# Table of Fermi velocity, density of states near the Fermi level and maximum atomic spin moment for crystals of four elements

Using FLEUR with LDA, we calculated the Fermi velocity, density of states near the Fermi level and maximum atomic spin moment for 13 crystals of four elements. The table shows what came out. The geometries were not relaxed in this step, but earlier with PBEsol. We list the mean atomic mass for reference. It is worked out from the formula, not from the calculations.

```
crystal   structure  mean Fermi velocity (×10⁵ m/s)  mean atomic mass (u)  DOS within 0.2 eV of the Fermi level (states/eV per atom)  max. spin moment of an atom (μB)
TiCrCN       P4/mmm                            3.16                 31.47                                                       0.71                              0.00
VCrCN        P4/mmm                            2.88                 32.24                                                       0.89                              0.00
HfCrCN          R3m                            2.41                 64.13                                                       0.75                              1.75
HfCrCN       P4/mmm                            3.09                 64.13                                                       0.67                              1.77
CrInFeCu       P4mm                            1.60                 71.55                                                       1.16                              2.27
MnCoRhGe      F-43m                            4.44                 72.35                                                       0.40                              3.22
MnCoAgGe      F-43m                            3.29                 73.59                                                       0.82                              3.22
FeCoPdRh       Pmmm                            2.91                 81.03                                                       1.18                              2.78
MnNiRhSn      F-43m                            3.85                 83.81                                                       0.77                              3.44
AlFePtRh       Pmmm                            2.50                 95.20                                                       1.04                              2.88
FeCoPdPt       Pmmm                            3.31                104.07                                                       0.81                              2.93
MnAgPtGe      F-43m                            5.24                107.63                                                       0.39                              3.62
CoPdPtRu       Pmmm                            3.01                115.38                                                       1.60                              1.31
```

The maximum atomic spin moment and the Fermi velocity mostly rise together here. Not every pair fits. AlFePtRh has a maximum atomic spin moment of 2.88 μB and TiCrCN one of 0.00 μB, so the maximum atomic spin moment of AlFePtRh is larger, but the Fermi velocity of AlFePtRh is lower: 2.50 ×10⁵ m/s, compared with 3.16 ×10⁵ m/s for TiCrCN.